The maximum atomic spin moments of crystals of four elements

Calculations with PBE in Quantum ESPRESSO give the maximum atomic spin moments of the 20 crystals of four elements listed in the table below. A word on the structures: they were relaxed with PBEsol before the calculations reported here. Unlike the other columns, the mean atomic mass is not calculated but follows from the formula alone.

| crystal | mean atomic mass (u) | max. spin moment of an atom (μB) |
|---|---|---|
| SrFePbBi (I4/mmm) | 140 | 2.34 |
| Fe2Ni2AuPt3 (Pmm2) | 126 | 3.16 |
| TiCo3Pt3Mo (P-4m2) | 113 | 0.83 |
| VPt2Te2Se4 (C2/m) | 112 | 1.47 |
| Fe3NiPdPt (P4mm) | 88 | 2.99 |
| MnCoNi3Pd3 (P-4m2) | 76 | 3.53 |
| MnCoNiPd (Pmmm) | 70 | 3.15 |
| CoSnBi2O6 (R3) | 69 | 0.99 |
| ZnCoTeO (P3m1) | 67 | 2.06 |
| Cd2Fe3Co3C2 (P4mm) | 59 | 1.54 |
| Mn3Al5Cu3Hg (P4mm) | 58 | 2.70 |
| Mn3TlAuO8 (Cm) | 53 | 2.35 |
| ScMn2BiO6 (R3) | 46 | 3.47 |
| MnCoSn2O6 (R3) | 45 | 3.95 |
| Y2Co2S3O3 (P-4m2) | 44 | 0.51 |
| BaMoAs2O8 (C2/m) | 43 | 1.00 |
| SrCaRu2O6 (I-42m) | 43 | 0.90 |
| SrMnCO2 (Pmmm) | 37 | 1.76 |
| LaAl2FeO6 (Fm-3m) | 34 | 3.81 |
| Li2FeCuO4 (I-4m2) | 25 | 2.67 |

The maximum atomic spin moment spans a range from 0.51 μB for Y2Co2S3O3 up to 3.95 μB for MnCoSn2O6. For the crystals at hand, the maximum atomic spin moment does not follow the mean atomic mass in any recognisable way. MnCoNiPd and CoSnBi2O6 have nearly the same mean atomic mass, 70 u and 69 u, but clearly different maximum atomic spin moment: 3.15 μB for MnCoNiPd and 0.99 μB for CoSnBi2O6.